The table below holds calculated values of formation energy, maximum zone-centre phonon frequency without LO shift, minimum optical phonon frequency and volume per atom for 11 crystals of space group I4/mmm. All of them come from PET-OMat-S runs in UPET.

| crystal | formation energy (eV/atom) | max. phonon at Γ, no LO shift (cm⁻¹) | min. optical phonon at Γ (cm⁻¹) | volume per atom (Å³) |
|---|---|---|---|---|
| V8Cr | -0.02 | 244.10 | 146 | 13.2 |
| Al3In | 0.14 | 234.21 | 121 | 19.3 |
| GdNi2Ge2 | -0.69 | 248.30 | 63 | 16.4 |
| Ta3Nb2 | 0.00 | 183.86 | 55 | 18.3 |
| Li2As2C | 0.17 | 1037.32 | 51 | 27.2 |
| Nb5W2 | -0.01 | 231.52 | 50 | 17.6 |
| CaPd2As2 | -0.73 | 229.47 | 31 | 19.5 |
| Pb3TeSe2 | -0.50 | 108.06 | -31 | 32.0 |
| Sn3TeSe2 | -0.37 | 101.61 | -52 | 29.6 |
| ZrHf2Cr2N5 | -1.24 | 611.65 | -70 | 10.9 |
| BaHfSb2 | -0.60 | 157.08 | -97 | 32.3 |

The maximum zone-centre phonon frequency without LO shift and the volume per atom largely move in opposite directions. Compare Li2As2C with Nb5W2: Li2As2C has the higher maximum zone-centre phonon frequency without LO shift (1037.32 cm⁻¹ versus 231.52 cm⁻¹) but the larger volume per atom (27.2 Å³ versus 17.6 Å³). The volume per atom ranges from 10.9 Å³ for ZrHf2Cr2N5 to 32.3 Å³ for BaHfSb2.

By convention the table gives imaginary phonon frequencies as negative values. When one appears, we conclude that the structure is not stable in its present form.